Crystals of three elements: mean nearest-neighbour distance, bulk modulus and Poisson's ratio

This screening covers 9 crystals of three elements. For each crystal, the mean nearest-neighbour distance, bulk modulus and Poisson's ratio were computed at the PBEsol level using VASP.

```
crystal           mean nearest-neighbour distance (Å)  bulk modulus (GPa)  Poisson's ratio
BaMgGa (P4/nmm)                                  3.07               26.72            0.255
KMnBi (P4/nmm)                                   3.03               22.27            0.236
Sc2CuAg (P4/mmm)                                 2.86               94.32            0.331
K2SnBr6 (Fm-3m)                                  2.86               13.84            0.296
Li2MgAg (P4/mmm)                                 2.86               36.04            0.312
LuY2N3 (P-3m1)                                   2.39              178.37            0.194
NbWC (P4/nmm)                                    2.09              295.29            0.272
LuAlO3 (R3m)                                     1.92              191.20            0.305
BAsC2 (Pmm2)                                     1.75              229.63            0.155
```

Knowing the mean nearest-neighbour distance of a crystal in this table does not help predict its Poisson's ratio. The Poisson's ratio of Sc2CuAg is the highest in this set, at 0.331. At the other end, BAsC2 has a Poisson's ratio of 0.155.